Computed values for single layers: ionisation energy and maximum atomic spin moment

The following table gives calculated values for 12 single layers: the ionisation energy and maximum atomic spin moment, obtained with r2SCAN in GPAW. All crystal structures had first been relaxed with PBE, and the calculations start from these.

```
crystal,ionisation energy (eV),max. spin moment of an atom (μB)
MnBi2S4,5.9,4.34
MnBi2Te4,5.1,4.28
FeCl3,7.9,3.96
CrMoGe2Se6,5.7,2.98
CrI3,6.2,2.96
CrI2Cl,6.4,2.92
CrCl3,7.5,2.79
Cu2ReBr6,5.9,2.21
VRhSn2Te6,5.0,1.90
VBiBr6,6.6,1.85
VTeSe,5.4,1.21
VTe2,5.2,1.21
```

The ionisation energy does not rise or fall with the maximum atomic spin moment in any consistent manner here.